**Table of maximum zone-centre phonon frequency without LO shift and mean nearest-neighbour distance for crystals of space group Cmm2**

Here we list maximum zone-centre phonon frequency without LO shift and mean nearest-neighbour distance for 16 crystals of space group Cmm2. The calculations used PET-OMat-S and were run in UPET 0.3.1. Note on mean atomic mass: it is derived from the formula alone.

| crystal | max. phonon at Γ, no LO shift (cm⁻¹) | mean atomic mass (u) | mean nearest-neighbour distance (Å) |
|---|---|---|---|
| ZrTi2VO8 | 763 | 30.49 | 1.96 |
| HfTiV2O8 | 767 | 38.02 | 1.96 |
| Si5Sn2C | 565 | 48.73 | 2.22 |
| Nb2RuWO8 | 704 | 49.89 | 2.02 |
| Hf2NbFeO8 | 782 | 52.81 | 2.03 |
| VIr2RuO8 | 701 | 55.37 | 1.96 |
| Si5GeSn2 | 441 | 56.31 | 2.46 |
| MnCo7 | 273 | 58.43 | 2.46 |
| NbCu3Te2S2 | 375 | 75.36 | 2.37 |
| Si5GePb2 | 425 | 78.43 | 2.49 |
| Mg3Zn2Hg3Se8 | 294 | 89.83 | 2.56 |
| Mg3Zn3Cd2Te8 | 272 | 94.67 | 2.75 |
| Co5Ir3 | 230 | 108.92 | 2.50 |
| Zn2Hg3Pb3Se8 | 177 | 124.12 | 2.64 |
| NbW2Mo3 | 247 | 124.74 | 2.74 |
| TaAgW2 | 189 | 164.12 | 2.75 |

- The maximum zone-centre phonon frequency without LO shift is highest for Hf2NbFeO8 and lowest for Zn2Hg3Pb3Se8. The values are 782 cm⁻¹ and 177 cm⁻¹.
- In most cases, the mean atomic mass is lower where the maximum zone-centre phonon frequency without LO shift is higher. This is a tendency, not a rule.
- Hf2NbFeO8 is an exception. Its maximum zone-centre phonon frequency without LO shift is higher than that of ZrTi2VO8 (782 cm⁻¹ against 763 cm⁻¹). Yet its mean atomic mass is higher: 52.81 u against 30.49 u.
- This also happens for Si5GePb2 and MnCo7. Si5GePb2 has a higher maximum zone-centre phonon frequency without LO shift than MnCo7 (425 cm⁻¹ vs. 273 cm⁻¹). Its mean atomic mass is still higher than that of MnCo7 (78.43 u vs. 58.43 u).
- For the 5 crystals that contain oxygen, the maximum zone-centre phonon frequency without LO shift averages 743 cm⁻¹. For the remaining crystals it averages 317 cm⁻¹.